So far I have finished 7 films that contain germanium. The table shows their electron affinity, ionisation energy and band gap, all calculated with PBEsol+D3(BJ) in VASP 6.6.1. The crystal structures used here had already been relaxed with PBEsol before I ran these calculations.

```
crystal         crystal structure             film  electron affinity (eV)  ionisation energy (eV)  band gap (eV)
GeS2(110)                   I-42d            7.9 Å                   4.660                   6.607           1.95
SiGe2Pb(11-20)                R3m            4.2 Å                   4.422                   4.700           0.28
Ge2Sn(10-11)                P-3m1  6.9 Å, H-capped                   4.209                   4.532           0.32
Si2GeN4(001)               P2_1/m           13.6 Å                   4.155                   7.276           3.12
GeSn(11-20)                  P3m1  8.6 Å, H-capped                   3.869                   4.486           0.62
SiGe3Sn2(010)                  Cm  6.3 Å, H-capped                   3.456                   4.618           1.16
MgGeN2(100)                Pna2_1           13.7 Å                   3.449                   4.889           1.44
```

The electron affinity ranges from 3.449 eV for MgGeN2(100) to 4.660 eV for GeS2(110). As far as these results go, there is no clear link between ionisation energy and electron affinity. I compared SiGe2Pb(11-20) and SiGe3Sn2(010), whose ionisation energy is almost the same at 4.700 eV and 4.618 eV. Their electron affinity, however, is clearly different, 4.422 eV for the first and 3.456 eV for the second.